**Density and formation energy for a set of crystals of three elements**

For 16 crystals of three elements I computed the density and formation energy with PBEsol in VASP 6.6.1, and the results are collected in the table below. The mean atomic mass does not depend on the calculations at all, as it is fixed by the formula.

```
crystal            density (g/cm³)  formation energy (eV/atom)  mean atomic mass (u)
LiTi2O4 (spinel)              3.79                     -2.9714                 23.81
Ti4CN3 (R-3m)                 5.39                     -1.7119                 30.69
DyNbS4 (I-4m2)                4.54                     -1.1568                 63.94
Ti3MoSi8 (C222)               4.72                     -0.6478                 38.69
Pb3SeO2 (I4/mmm)              9.39                     -0.6278                122.09
Al6GaP7 (Cm)                  2.60                     -0.5484                 32.03
PdBiTe (P2_13)               10.02                     -0.3605                147.67
MgCuTe2 (P3m1)                5.01                     -0.3181                 85.76
Pt4Se3S (P-1)                11.61                     -0.3172                131.16
Co2SiGe (Pmma)                7.73                     -0.2764                 54.65
Mo2AlC (P6_3/mmc)             7.35                     -0.2197                 57.72
GeSnTe2 (C2/m)                6.53                     -0.1745                111.63
InFe6Si (R-3m)                8.41                     -0.0776                 59.75
InAu4Ge (R3)                 14.61                     -0.0108                162.55
LiMg14Hf (Amm2)               2.48                      0.0536                 32.86
AlB2Sb3 (P3m1)                5.40                      0.3738                 68.98
```

The density spans from 2.48 g/cm³ for LiMg14Hf up to 14.61 g/cm³ for InAu4Ge. There is a general tendency for the mean atomic mass to be higher where the density is higher, with some exceptions. The trend breaks for Co2SiGe relative to MgCuTe2, where a higher density (7.73 g/cm³ rather than 5.01 g/cm³) comes with a mean atomic mass that is lower, namely 54.65 u rather than 85.76 u. Compared with Co2SiGe, the crystal MgCuTe2 has heavier atoms, yet it is less dense. This comes down to volume: MgCuTe2 has 28.451 Å³ per atom and Co2SiGe has 11.738 Å³, and because density is mean atomic mass divided by volume per atom, the larger volume more than makes up for the heavier atoms. A further case that does not fit is Ti4CN3 compared with DyNbS4: even with the higher density of the two, 5.39 g/cm³ against 4.54 g/cm³, Ti4CN3 shows a lower mean atomic mass of 30.69 u, while DyNbS4 sits at 63.94 u. Even with heavier atoms, DyNbS4 is less dense than Ti4CN3, because the atoms in DyNbS4 take up more room (23.378 Å³ per atom against 9.453 Å³). Density is mean atomic mass divided by volume per atom, so the volume difference is what decides it. Averaged over the 3 entries that contain germanium, the density is 9.62 g/cm³, while the remaining crystals average 6.21 g/cm³.